Calculated lattice parameter b and lattice parameter a of crystals of space group Pmc2_1 that contain arsenic

So far, 13 crystals of space group Pmc2_1 that contain arsenic have been calculated with MACE-MPA-0 in MACE, and their lattice parameter b and lattice parameter a are listed in the table.

| crystal | b (Å) | a (Å) |
|---|---|---|
| AlNi2As | 5.7364 | 3.587 |
| GaNi2As | 5.8770 | 3.575 |
| CrCoAs2 | 5.9629 | 3.437 |
| CrFeAs2 | 6.0297 | 3.406 |
| CrRuAs2 | 6.1869 | 3.406 |
| VCrAs2 | 6.2034 | 3.344 |
| Ru2AsP | 6.3355 | 3.286 |
| Al2AsP | 6.8590 | 3.955 |
| AlGaAsP | 6.8646 | 3.977 |
| Ga2AsP | 6.8836 | 3.972 |
| GaAlAs2 | 7.0076 | 4.054 |
| AlInAs2 | 7.2840 | 4.191 |
| GaInAs2 | 7.3369 | 4.211 |

Ranked by lattice parameter a, GaInAs2 stands at the top with 4.211 Å and Ru2AsP at the bottom with 3.286 Å. Where the lattice parameter b is larger, the lattice parameter a is usually larger too. Against this trend, Ru2AsP has a larger lattice parameter b than AlNi2As (6.3355 Å and 5.7364 Å), but its lattice parameter a of 3.286 Å is smaller than the 3.587 Å of AlNi2As. Taking the 4 crystals that contain chromium separately, their mean lattice parameter a is 3.398 Å, and that of the others 3.868 Å.